The table below holds maximum zone-centre phonon frequency without LO shift, lattice parameter a and band gap for 7 crystals of space group R32 that contain tin. All values were calculated with r2SCAN using the unnamed code.

```
crystal  max. phonon at Γ, no LO shift (cm⁻¹)  a (Å)  band gap (eV)
ZnSnO3                                  674.5  5.264           1.87
CdSnO3                                  641.0  5.569           1.18
Ni5Sn                                   280.0  4.423           0.00
Cu5Sn                                   232.4  4.594           0.00
Pd5Sn                                   201.8  4.839           0.00
Ag5Sn                                   155.9  5.117           0.00
Au5Sn                                   132.6  5.130           0.00
```

Crystals with a larger band gap mostly have a larger lattice parameter a as well. Exception: ZnSnO3 has the larger band gap (1.87 eV vs 1.18 eV for CdSnO3), but its lattice parameter a is smaller (5.264 Å vs 5.569 Å). Of all entries, CdSnO3 has the largest lattice parameter a and Ni5Sn the smallest (5.569 Å and 4.423 Å).